## Calculated phonon-limited resistivity at 300 K and maximum zone-centre phonon frequency without LO shift of crystals that contain tantalum

Listed below are 17 crystals that contain tantalum together with their phonon-limited resistivity at 300 K and maximum zone-centre phonon frequency without LO shift. These values were obtained from calculations with r2SCAN performed in the unnamed code.

| crystal | resistivity from phonons at 300 K (μΩ cm) | max. phonon at Γ, no LO shift (cm⁻¹) |
|---|---|---|
| TiTaC2 (R-3m) | 15.82 | 732 |
| Ta2VN3 (P-62m) | 21.05 | 709 |
| ZrTaC2 (R-3m) | 17.69 | 697 |
| TaNbCN (P3m1) | 45.89 | 676 |
| TaVC2 (R3m) | 27.07 | 659 |
| HfTaC2 (P-3m1) | 34.91 | 655 |
| TaNbC2 (P-3m1) | 30.87 | 619 |
| TaVN (P3m1) | 18.21 | 573 |
| TaNbSi (P3m1) | 21.25 | 429 |
| TiTaAl6 (P4/mmm) | 15.87 | 364 |
| ZrTaAl2 (P4/mmm) | 15.36 | 315 |
| TiTaW2 (P4mm) | 21.10 | 276 |
| TiTaW2 (P4/mmm) | 13.91 | 268 |
| Ta2Mo3 (I4/mmm) | 5.66 | 267 |
| TaNbMo2 (Heusler) | 4.58 | 248 |
| TaW2Mo (P4/mmm) | 4.11 | 234 |
| TaMo (CsCl type) | 4.70 | 228 |

A tendency was apparent for the maximum zone-centre phonon frequency without LO shift to be higher in crystals whose phonon-limited resistivity at 300 K was higher. A comparison of TaNbC2 and TiTaC2 gave a contrary result: TaNbC2 had a higher phonon-limited resistivity at 300 K (30.87 μΩ cm, against 15.82 μΩ cm for TiTaC2), but its maximum zone-centre phonon frequency without LO shift was lower (619 cm⁻¹, against 732 cm⁻¹). HfTaC2 and Ta2VN3 also departed from the tendency: the phonon-limited resistivity at 300 K of HfTaC2 was higher (34.91 μΩ cm compared with 21.05 μΩ cm), but its maximum zone-centre phonon frequency without LO shift (655 cm⁻¹) was lower than the maximum zone-centre phonon frequency without LO shift of Ta2VN3 (709 cm⁻¹). The 4 crystals that contain molybdenum had a mean phonon-limited resistivity at 300 K of 4.76 μΩ cm, against 23.00 μΩ cm for the others. The phonon-limited resistivity at 300 K was almost equal for Ta2VN3 (21.05 μΩ cm) and TiTaW2 (P4mm) (21.10 μΩ cm), whereas the maximum zone-centre phonon frequency without LO shift was 709 cm⁻¹ for the former and 276 cm⁻¹ for the latter. The phonon-limited resistivity at 300 K was highest for TaNbCN, at 45.89 μΩ cm, and lowest for TaW2Mo, at 4.11 μΩ cm.